The formation energy, effective electron mass, mean nearest-neighbour distance and density tabulated here were calculated for 11 crystals of space group Ima2. The calculations used PBEsol and were run in GPAW 26.7.0.

<table>
<tr><th>crystal</th><th>formation energy (eV/atom)</th><th>electron mass (mₑ)</th><th>mean nearest-neighbour distance (Å)</th><th>density (g/cm³)</th></tr>
<tr><td>GeSnN2</td><td>−0.0088</td><td>0.258</td><td>1.96</td><td>6.59</td></tr>
<tr><td>Na3AlSeC</td><td>−0.1487</td><td>0.169</td><td>2.43</td><td>2.59</td></tr>
<tr><td>Al3InSbAs3</td><td>−0.2766</td><td>0.086</td><td>2.51</td><td>4.40</td></tr>
<tr><td>Al3GaSbAs3</td><td>−0.3027</td><td>0.138</td><td>2.49</td><td>4.23</td></tr>
<tr><td>Na3AlGeSe</td><td>−0.4513</td><td>0.119</td><td>2.75</td><td>2.77</td></tr>
<tr><td>Al2AsP</td><td>−0.4974</td><td>0.295</td><td>2.40</td><td>3.06</td></tr>
<tr><td>Cs2SiAsP</td><td>−0.5029</td><td>0.548</td><td>2.79</td><td>3.96</td></tr>
<tr><td>TlHClF</td><td>−1.2778</td><td>0.387</td><td>1.70</td><td>5.33</td></tr>
<tr><td>KHClF</td><td>−1.8283</td><td>0.482</td><td>1.66</td><td>2.06</td></tr>
<tr><td>RbHClF</td><td>−1.8359</td><td>0.459</td><td>1.71</td><td>2.75</td></tr>
<tr><td>SiO2</td><td>−2.7620</td><td>0.596</td><td>1.63</td><td>1.84</td></tr>
</table>

At 0.596 mₑ, the effective electron mass of SiO2 exceeds that of every other entry, and at 0.086 mₑ, the effective electron mass of Al3InSbAs3 is below all the rest. Crystals with a larger effective electron mass tend, on the whole, to have a lower formation energy.

GeSnN2 and Na3AlGeSe illustrate an exception: the effective electron mass of GeSnN2 (0.258 mₑ) is larger than that of Na3AlGeSe (0.119 mₑ), but the formation energy of GeSnN2 (−0.0088 eV/atom) is higher than that of Na3AlGeSe (−0.4513 eV/atom). Cs2SiAsP and RbHClF also run against the tendency, in that the larger effective electron mass belongs to Cs2SiAsP (0.548 mₑ, against 0.459 mₑ for RbHClF), while the formation energy of Cs2SiAsP, −0.5029 eV/atom, is higher than the −1.8359 eV/atom found for RbHClF. If the table is divided according to whether the crystals contain aluminium, the 5 that do have a mean effective electron mass of 0.161 mₑ and the rest 0.455 mₑ.